The values of volume per atom, lattice parameter b and density in this table are calculated, not measured. They come from PBEsol runs in SIESTA for 13 crystals of space group P2/m that contain nitrogen. The mean atomic mass needs no calculation. The formula fixes it.

```
crystal    volume per atom (Å³)  b (Å)  density (g/cm³)  mean atomic mass (u)
Hf2TiN3                  10.817   3.13           11.433                    74
ZrHfCN                   12.104   3.25           10.143                    74
Ca3Mg3N4                 15.763   3.77            2.625                    25
HfW2N3                   10.527   3.07           15.463                    98
Zr2TiN3                  11.108   3.15            6.785                    45
Ti8CN3                   12.320   3.04            4.908                    36
Y2ScGaN4                 12.464   3.27            5.804                    44
ZrHf2TiN4                11.102   3.16           10.322                    69
ZrHfMo2N4                10.832   2.96            9.920                    65
TiWCN                     9.848   2.93           10.864                    64
HfTaNb2N4                10.762   3.13           11.597                    75
YSc2AlN4                 11.449   3.19            4.747                    33
YSc2InN4                 12.399   3.28            5.853                    44
```

- The density tends to fall as the volume per atom rises. Some crystals do not follow this.
- Compare YSc2InN4 with YSc2AlN4. The volume per atom of YSc2InN4 is larger, at 12.399 Å³ versus 11.449 Å³. Its density, at 5.853 g/cm³ versus 4.747 g/cm³, is higher all the same.
- YSc2InN4 is the denser of the two, even with the larger volume per atom. On average its atoms weigh 44 u, while those of YSc2AlN4 weigh 33 u. As density is mean atomic mass divided by volume per atom, the mass difference decides it.
- The volume per atom ranges from 9.848 Å³ for TiWCN to 15.763 Å³ for Ca3Mg3N4.